# Point defects in crystals that contain selenium, calculated change in volume per atom and distance to the site's neighbours

Change in volume per atom and distance to the site's neighbours were calculated for 16 point defects in crystals that contain selenium with r2SCAN in VASP 6.6.1 and are collected below.

| crystal | crystal structure | defect | change in volume (%) | mean distance to neighbours (Å) |
|---|---|---|---|---|
| PbSe2 | I4/mcm | 25% V | -8.1 | 2.8426 |
| Cd4TeSe3 | Pmm2 | 25% Al | -3.8 | 2.5025 |
| SnPb4Se5 | I4/mmm | 25% In | -2.6 | 3.0100 |
| Cd3Hg2Te3Se2 | R3m | 11.1% P | -2.5 | 2.4884 |
| Pb2SeS | C2/m | 6.25% Al | -1.6 | 2.5936 |
| Sn4PbSe5 | I4/mmm | 4% As | -0.2 | 2.9282 |
| Li2Se3C | P6_3/mcm | 25% B | 0.9 | 1.9522 |
| Al3CuAs2Se2 | P-4m2 | Ge-doped, cell of 32 atoms | 0.9 | 2.5450 |
| Zn2SeS | P3m1 | Al-doped, cell of 36 atoms | 1.1 | 2.3646 |
| Ti5Se4 | I4/m | I-doped, cell of 27 atoms | 1.3 | 2.7921 |
| Ag2Se | P2_12_12_1 | Hg-doped, cell of 24 atoms | 1.7 | 3.0892 |
| Cd8Te5Se3 | Pm | 12.5% In | 2.0 | 2.7903 |
| Cd2TeSe | R3m | Br-doped, cell of 28 atoms | 2.3 | 2.9652 |
| Cu2ZnSnSe4 | I-4 | Si-doped, cell of 32 atoms | 2.7 | 2.3336 |
| MgZnSe2 | P3m1 | 16.7% Sb | 3.3 | 2.7636 |
| HgCdSe2 | Pmn2_1 | 25% Bi | 4.0 | 2.9223 |

No clear relation between distance to the site's neighbours and change in volume per atom in this table. Mean change in volume per atom: -3.1 % for the 4 crystals that contain lead, 1.2 % for the others. The largest change in volume per atom belongs to HgCdSe2 with 25% Bi (4.0 %) and the smallest to PbSe2 with 25% V (-8.1 %).